## Calculated volume per atom, density and formation energy for crystals of space group R-3m

For 16 crystals of space group R-3m, the table gives the volume per atom, density and formation energy as calculated with PET-MAD-S 1.6 in UPET 0.3.1. Unlike the other columns, the mean atomic mass is not calculated but taken from the formula.

| crystal | volume per atom (Å³) | density (g/cm³) | mean atomic mass (u) | formation energy (eV/atom) |
|---|---|---|---|---|
| ZnPbS2 | 20.962 | 6.668 | 84 | -0.65 |
| AlInBi2 | 28.416 | 8.178 | 140 | 0.11 |
| Li3In2 | 18.933 | 4.393 | 50 | -0.38 |
| Ta2VB6 | 8.700 | 10.130 | 53 | -0.73 |
| AgAu4 | 17.730 | 16.779 | 179 | -0.02 |
| MgGa2As2 | 21.191 | 4.915 | 63 | -0.42 |
| Sn4TeSe3 | 28.660 | 6.079 | 105 | -0.38 |
| Sc2GeS | 19.489 | 4.145 | 49 | -1.52 |
| LiAgH2 | 9.456 | 5.129 | 29 | -0.02 |
| BaZnF4 | 14.931 | 5.166 | 46 | -3.21 |
| BaMgF4 | 14.766 | 4.454 | 40 | -3.80 |
| AlGaAu | 18.527 | 8.774 | 98 | -0.35 |
| ScAlN2 | 9.745 | 4.258 | 25 | -1.80 |
| InP | 25.780 | 4.695 | 73 | -0.28 |
| Nb2SiC | 14.057 | 6.672 | 56 | -0.52 |
| YGaN2 | 11.928 | 6.496 | 47 | -1.01 |

In most cases, a crystal with a larger volume per atom also has a higher mean atomic mass. The tendency does not hold for MgGa2As2 and AgAu4: MgGa2As2 has the larger volume per atom, 21.191 Å³ against 17.730 Å³, but a lower mean atomic mass, 63 u against 179 u.